### Values of c-axis Drude plasma energy, c-axis product of resistivity and mean free path and density for a set of crystals that contain titanium

Here are 8 crystals that contain titanium with their c-axis Drude plasma energy, c-axis product of resistivity and mean free path and density, calculated with r2SCAN using the unnamed plane-wave code. The mean atomic mass in the table is not a calculated result. It follows directly from the formula.

```
crystal,structure,c-axis Drude plasma energy (eV),mean atomic mass (u),c-axis product of resistivity and mean free path (×10⁻¹⁶ Ω m²),density (g/cm³)
TiAl3,P4/mmm,5.4,32,9.138,3.312
TiNbC2,P4/mmm,6.1,41,9.625,6.375
TiCu,P3m1,1.5,56,44.656,6.309
TiWCN,P4/mmm,8.9,64,5.018,10.713
Ti2CuAg,P3m1,1.8,67,28.912,6.908
ZrTiGe,I4/mmm,3.2,71,20.165,6.404
TiTaSi,P3m1,1.4,86,79.055,8.548
TiCuPtW,P4mm,2.7,123,18.216,13.769
```

The largest c-axis product of resistivity and mean free path belongs to TiTaSi (79.055 ×10⁻¹⁶ Ω m²), while TiWCN has the smallest (5.018 ×10⁻¹⁶ Ω m²). On the whole, the c-axis product of resistivity and mean free path falls as the c-axis Drude plasma energy rises in this table. TiNbC2 and TiAl3 go the other way. The c-axis Drude plasma energy is 6.1 eV for TiNbC2 and 5.4 eV for TiAl3, so higher for TiNbC2, but the c-axis product of resistivity and mean free path of TiNbC2 is larger, 9.625 ×10⁻¹⁶ Ω m² against 9.138 ×10⁻¹⁶ Ω m².